## Computed data for crystals of space group C2/m: minimum direct gaps

We calculated the minimum direct gaps of 16 crystals of space group C2/m with r2SCAN+rVV10 in VASP. The table collects the results. Structural relaxation was carried out beforehand with PBE. Unlike the other columns, the mean atomic mass follows directly from the formula.

| crystal | minimum direct gap (eV) | mean atomic mass (u) |
|---|---|---|
| CsRbLi4I6 | 4.2 | 83.96 |
| Ba2LaTaO6 | 4.1 | 69.05 |
| Hf3SnO8 | 3.1 | 65.18 |
| CsRbLi4Br6 | 4.8 | 60.46 |
| LuScO3 | 4.6 | 53.58 |
| Y2ScInN4 | 1.8 | 49.20 |
| CsRbLi4Cl6 | 5.8 | 38.24 |
| Nb2O5 | 3.1 | 37.97 |
| Ga2O3 | 2.6 | 37.49 |
| YSc6InN8 | 0.8 | 36.59 |
| YAlO3 | 4.6 | 32.78 |
| ZrSi3O8 | 3.6 | 25.29 |
| Mg3ZnO4 | 4.2 | 25.29 |
| ScAlN2 | 1.6 | 24.99 |
| Si3GeO8 | 4.3 | 23.74 |
| Al2O3 | 5.4 | 20.39 |

In the table, the largest minimum direct gap belongs to CsRbLi4Cl6 (5.8 eV) and the smallest minimum direct gap to YSc6InN8 (0.8 eV). The mean atomic mass and the minimum direct gap show no clear relation in this table. The mean atomic mass of CsRbLi4Cl6 (38.24 u) is close to that of Nb2O5 (37.97 u), whereas their minimum direct gap differs clearly, at 5.8 eV and 3.1 eV. The minimum direct gap drops at each step along CsRbLi4Cl6 5.8 eV, CsRbLi4Br6 4.8 eV, CsRbLi4I6 4.2 eV, in which one element moves down its group.